Calculated maximum shift of a host atom, maximum atomic spin moment and maximum gap near the Fermi level are given here for 9 copper interstitials. The method is PBEsol, and the program is the unnamed code.

| crystal | crystal structure | defect | max. shift of a host atom (Å) | max. spin moment of an atom (μB) | max. gap near the Fermi level (eV) |
|---|---|---|---|---|---|
| Cr2F5 | C2/c | Cu interstitial, cell of 29 atoms | 0.24 | 2.959 | 0.473 |
| NbVO5 | Cc | Cu interstitial, cell of 29 atoms | 0.21 | 0.417 | 0.601 |
| SiO2 | C2 | Cu interstitial, cell of 37 atoms | 0.08 | 0.251 | 1.117 |
| AlPO4 | I-4 | Cu interstitial, −1.5% biaxial strain in the (001) plane, cell of 49 atoms | 0.19 | 0.211 | 1.204 |
| Na2MnCl4 | Pbam | Cu interstitial, cell of 29 atoms | 0.53 | 4.175 | 1.501 |
| CaMo2PbO8 | I-4 | Cu interstitial, cell of 25 atoms | 0.15 | 0.147 | 1.515 |
| YNbO4 | P2/c | Cu interstitial, cell of 25 atoms | 0.16 | 0.235 | 1.875 |
| LaOF | R-3m | Cu interstitial, cell of 25 atoms | 0.09 | 0.207 | 1.896 |
| Sc2TiSiO7 | Cm | Cu interstitial, cell of 34 atoms | 0.88 | 0.278 | 2.178 |

- The table shows a tendency. As the maximum shift of a host atom grows, the maximum atomic spin moment mostly grows as well.
- One exception is the Cu interstitial in AlPO4. Its maximum shift of a host atom of 0.19 Å exceeds the 0.08 Å of the Cu interstitial in SiO2. Its maximum atomic spin moment, 0.211 μB, is nevertheless smaller than the 0.251 μB of the Cu interstitial in SiO2.
- The maximum shift of a host atom ranges from 0.08 Å for the Cu interstitial in SiO2 to 0.88 Å for the Cu interstitial in Sc2TiSiO7.